Calculated distance to the site's neighbours and change in volume per atom for point defects in crystals that contain silicon

For 14 point defects in crystals that contain silicon, distance to the site's neighbours and change in volume per atom were calculated with PBEsol, using GPAW. The table gives the results.

```
crystal   crystal structure                                             defect  mean distance to neighbours (Å)  change in volume (%)
SiGeSn2               P-4m2                         As-doped, cell of 32 atoms                            2.701                   1.0
WSiGe                  I4mm                                           11.1% Ta                            2.677                   0.7
Si5Ge4C                Imm2                                           12.5% Bi                            2.638                   3.4
Si5Ge7                   Cm                                             20% In                            2.582                   4.5
Si3Ge5                 P3m1                         Sn-doped, cell of 48 atoms                            2.568                   1.2
Si3Ge4Sn              P-43m                         Mg-doped, cell of 32 atoms                            2.555                  −0.1
SiSn                   P3m1                                           6.25% Al                            2.553                   0.7
Si7Ge                  R-3m                         As-doped, cell of 32 atoms                            2.547                   0.6
CoPtSi4              P4/mmm                         Zn-doped, cell of 24 atoms                            2.498                   3.6
Si7Ge5                   Cm                                           7.14% Ga                            2.425                   0.6
SiGe2                  F222      25% As, −1% biaxial strain in the (110) plane                            2.419                   2.0
Si3Ge2C                Imm2  6.67% Ga, +1.6% biaxial strain in the (001) plane                            2.275                   1.1
Si2GeC               Pmn2_1                                           12.5% In                            2.218                   5.3
TaSiC2                 P3m1                                            12.5% V                            1.950                  −1.5
```

Sorting by distance to the site's neighbours does not bring out any clear order in change in volume per atom. Mean distance to the site's neighbours: 2.270 Å for the 4 crystals that contain carbon, 2.553 Å for the others.

Similar distance to the site's neighbours does not mean similar change in volume per atom. For Si5Ge7 with 20% In and SiSn with 6.25% Al, the distance to the site's neighbours is 2.582 Å and 2.553 Å, the change in volume per atom 4.5 % and 0.7 %. The distance to the site's neighbours ranges from 1.950 Å for TaSiC2 with 12.5% V to 2.701 Å for As-doped SiGeSn2.